### Density and maximum zone-centre phonon frequency without LO shift of crystals of space group Cmmm

The table below lists the density and maximum zone-centre phonon frequency without LO shift of 13 crystals of space group Cmmm, calculated with LDA in VASP.

| crystal | density (g/cm³) | max. phonon at Γ, no LO shift (cm⁻¹) |
|---|---|---|
| MgZnO2 | 4.2 | 615.07 |
| MgZnF4 | 4.3 | 536.86 |
| ZrTi3O8 | 4.7 | 810.41 |
| Sc3GaN4 | 5.1 | 679.92 |
| ZrTiSi2 | 5.2 | 357.15 |
| SiGeO4 | 5.4 | 892.64 |
| TiSnO4 | 5.8 | 782.73 |
| NbSi | 6.6 | 410.35 |
| HfSiO4 | 7.6 | 870.76 |
| Ta2O5 | 7.7 | 874.74 |
| HfGeO4 | 8.2 | 821.20 |
| ZnAg3 | 10.5 | 213.12 |
| RhIr3O8 | 10.8 | 792.28 |

- Among these crystals, MgZnO2 has the lowest density (4.2 g/cm³) and RhIr3O8 the highest (10.8 g/cm³).
- Sorting by density does not sort the crystals by maximum zone-centre phonon frequency without LO shift in any clear way, so the two seem unrelated in this table.
- A similar density does not mean a similar maximum zone-centre phonon frequency without LO shift. Sc3GaN4 and ZrTiSi2 have a density of 5.1 g/cm³ and 5.2 g/cm³, but a maximum zone-centre phonon frequency without LO shift of 679.92 cm⁻¹ and 357.15 cm⁻¹.

With LDA, volumes are usually a little smaller than measured, which makes the densities a little too high.